# Calculated surface energy and mean nearest-neighbour distance for films with (001) faces

The table below lists the surface energy and mean nearest-neighbour distance of 14 films with (001) faces, all calculated with PET-MAD-S 1.6 in UPET.

| crystal | crystal structure | film | surface energy (J/m²) | mean nearest-neighbour distance (Å) |
|---|---|---|---|---|
| VO2(001) | rutile | 8.2 Å | 1.19 | 1.81 |
| MgF2(001) | rutile | 13.7 Å | 1.18 | 1.94 |
| CaZnF4(001) | I4_1/a | 8.4 Å | 0.62 | 1.97 |
| Ti2N(001) | I4_1/amd | 4.4 Å | 1.92 | 2.10 |
| Sr2CuO3(001) | Immm | 12.5 Å | 0.65 | 2.13 |
| ZrN(001) | rock salt | 11.4 Å | 1.43 | 2.24 |
| Fe(001) | fcc | 8.5 Å | 3.66 | 2.35 |
| TiSi2(001) | Cmcm | 3.5 Å | 1.76 | 2.43 |
| PdGe(001) | Pnma | 12.7 Å | 1.21 | 2.49 |
| WGe2(001) | I4/mmm | 12.3 Å | 1.33 | 2.65 |
| Ir(001) | fcc | 9.7 Å | 3.01 | 2.66 |
| Au(001) | bcc | 11.6 Å | 1.22 | 2.81 |
| Ag(001) | fcc | 12.4 Å | 1.04 | 2.88 |
| In(001) | bcc | 5.7 Å | 0.47 | 3.24 |

Looking at the mean nearest-neighbour distance, the extremes are In(001) at 3.24 Å and VO2(001) at 1.81 Å. Comparing the mean nearest-neighbour distance with the surface energy row by row, no consistent pattern shows up. WGe2(001) and Ir(001) are close in mean nearest-neighbour distance (2.65 Å compared with 2.66 Å) while their surface energy values, 1.33 J/m² and 3.01 J/m², are well apart.